Calculations were carried out with GPAW 26.7.0 with local orbitals at the PBE level for 8 crystals of space group C2/m that contain oxygen. The band gaps obtained are listed below. The column for the mean atomic mass is given by the formula and does not depend on the calculations.

```
crystal  band gap (eV)  mean atomic mass (u)
HfTiO4             2.6                 48.39
ZnSnO3             1.5                 46.42
Ge3SnO8            0.6                 38.72
Cd2P2O7            2.8                 36.25
Y2Si2O7            4.8                 31.45
Zn2P2O7            3.5                 27.70
Al2O3              4.3                 20.39
MgSiO3             4.2                 20.08
```

The largest band gap in the table is found for Y2Si2O7 (4.8 eV), and the smallest for Ge3SnO8 (0.6 eV). A tendency is observed for the band gap to be smaller where the mean atomic mass is higher. A departure from this tendency is seen for HfTiO4 and Ge3SnO8. Although the mean atomic mass of HfTiO4 (48.39 u) is higher than that of Ge3SnO8 (38.72 u), its band gap is larger, at 2.6 eV against 0.6 eV. For Y2Si2O7 relative to MgSiO3, too, the tendency is not observed. With 31.45 u against 20.08 u, the mean atomic mass of Y2Si2O7 is higher, whereas its band gap of 4.8 eV is larger than the value of 4.2 eV found for MgSiO3. The band gaps from PBE are in most cases smaller than those found by measurement.